We ran HSE06 calculations in the unnamed code on 17 crystals that contain tin, and what you see in the table are the resulting elastic constant C12, elastic constant C44 and longitudinal speed of sound. The mean atomic mass isn't something we calculated. It follows directly from the formula.

| crystal | structure | C12 (GPa) | C44 (GPa) | mean atomic mass (u) | longitudinal speed of sound (km/s) |
|---|---|---|---|---|---|
| MgSn3C4N8 | R-3m | 40 | 20.24 | 34 | 5.25 |
| Zn2SiSnO6 | R3 | 179 | 104.11 | 37 | 7.75 |
| ZnSnO3 | R3c | 156 | 79.14 | 46 | 6.73 |
| SnO2 | I-42d | 0 | 7.53 | 50 | 2.75 |
| Y3Mg2Sn | P-3m1 | 30 | 28.51 | 72 | 4.61 |
| Zn2Sn | antifluorite | 49 | 14.46 | 83 | 3.21 |
| CoSn | P6/mmm | 106 | 81.48 | 89 | 5.42 |
| InNiSn | I4/mmm | 62 | 42.18 | 97 | 4.24 |
| InNiSn | half-Heusler | 60 | 41.47 | 97 | 4.29 |
| NiPd2Sn | P4/mmm | 135 | 73.72 | 98 | 4.86 |
| CuPd2Sn | P4/mmm | 117 | 62.20 | 99 | 4.48 |
| InCuSn | half-Heusler | 46 | 23.45 | 99 | 3.59 |
| RuSn2 | I4/mcm | 102 | 73.03 | 113 | 4.98 |
| NiPt2Sn | P4/mmm | 164 | 82.95 | 142 | 4.53 |
| NiAu2Sn | P4/mmm | 151 | 15.45 | 143 | 3.37 |
| IrSn | P6/mmm | 138 | 73.98 | 155 | 4.78 |
| AuSn | NiAs type | 78 | 26.48 | 158 | 3.13 |

Among these crystals, Zn2SiSnO6 has the highest elastic constant C12, 179 GPa, while SnO2 has the lowest, 0 GPa. If you sort by elastic constant C12, you'll see that the elastic constant C44 mostly goes up along with it, so a higher elastic constant C12 tends to come with a higher elastic constant C44. Against the trend, NiAu2Sn has a higher elastic constant C12 than InNiSn (I4/mmm), 151 GPa against 62 GPa, and an elastic constant C44 that is lower, 15.45 GPa against 42.18 GPa. Take the 3 crystals that contain indium. Their mean elastic constant C12 is 56 GPa. For the remaining crystals it's 103 GPa.